Below are 8 crystals of space group P4mm with their Poisson's ratio, elastic constant C12 and elastic constant C44. All values come from SevenNet-l3i5 calculations run in SevenNet 0.13.0.

| crystal | Poisson's ratio | C12 (GPa) | C44 (GPa) |
|---|---|---|---|
| Al3NiPtIr | 0.432 | 181.59 | 51 |
| Al3NiPtRh | 0.423 | 182.14 | 64 |
| Mn3CoNiPt | 0.324 | 140.35 | 82 |
| ZrTiNb2N4 | 0.317 | 259.36 | 77 |
| MnAlCoCu | 0.316 | 161.25 | 99 |
| CaTaNO2 | 0.310 | 80.58 | 38 |
| SrTaNO2 | 0.264 | 103.79 | 83 |
| BaTaNO2 | 0.236 | 106.68 | 95 |

There is a general tendency for the elastic constant C12 to be higher in crystals where the Poisson's ratio is higher. Compare Al3NiPtIr and ZrTiNb2N4: the Poisson's ratio of Al3NiPtIr is higher (0.432 against 0.317), while its elastic constant C12 of 181.59 GPa is lower than the 259.36 GPa of ZrTiNb2N4. The Poisson's ratio is highest for Al3NiPtIr and lowest for BaTaNO2, with values of 0.432 and 0.236. Going down the group, the Poisson's ratio falls at each step: CaTaNO2 0.310, SrTaNO2 0.264, BaTaNO2 0.236. The Poisson's ratio hardly separates MnAlCoCu (0.316) from CaTaNO2 (0.310). The elastic constant C12 does, at 161.25 GPa against 80.58 GPa.